**Effective hole mass, band gap and effective electron mass across crystals that contain oxygen**

Each row holds one of 10 crystals that contain oxygen, with its effective hole mass, band gap and effective electron mass as calculated by GLLB-SC in GPAW. The crystal structures come from an earlier relaxation with PBEsol.

| crystal | structure | hole mass (mₑ) | band gap (eV) | electron mass (mₑ) |
|---|---|---|---|---|
| Zn3CdO4 | P-43m | 0.56 | 1.667 | 0.19 |
| Ca4Sb2O | I4/mmm | 0.33 | 2.094 | 0.26 |
| IClO | R-3 | 1.32 | 2.216 | 0.79 |
| GeSn3O8 | P2/m | 1.79 | 2.899 | 0.25 |
| SnO2 | I4_1/amd | 4.19 | 3.861 | 0.28 |
| K3IO | Pm-3m | 2.04 | 4.414 | 0.41 |
| ZrSnPb2O6 | P4mm | 0.76 | 4.499 | 0.40 |
| TiO2 | C2/m | 3.71 | 4.997 | 2.84 |
| HfO2 | Pca2_1 | 1.60 | 7.511 | 2.26 |
| CsBe2BO3F2 | R32 | 2.12 | 10.868 | 0.55 |

The table's largest effective electron mass belongs to TiO2 (2.84 mₑ), its smallest to Zn3CdO4 (0.19 mₑ). Crystals with a larger band gap mostly have a larger effective electron mass as well. ZrSnPb2O6 breaks the pattern relative to IClO. Its band gap is larger (4.499 eV against 2.216 eV), while its effective electron mass is smaller (0.40 mₑ against 0.79 mₑ). A further exception involves CsBe2BO3F2 and TiO2. CsBe2BO3F2 has the larger band gap (10.868 eV against 4.997 eV), but its effective electron mass is smaller (0.55 mₑ against 2.84 mₑ).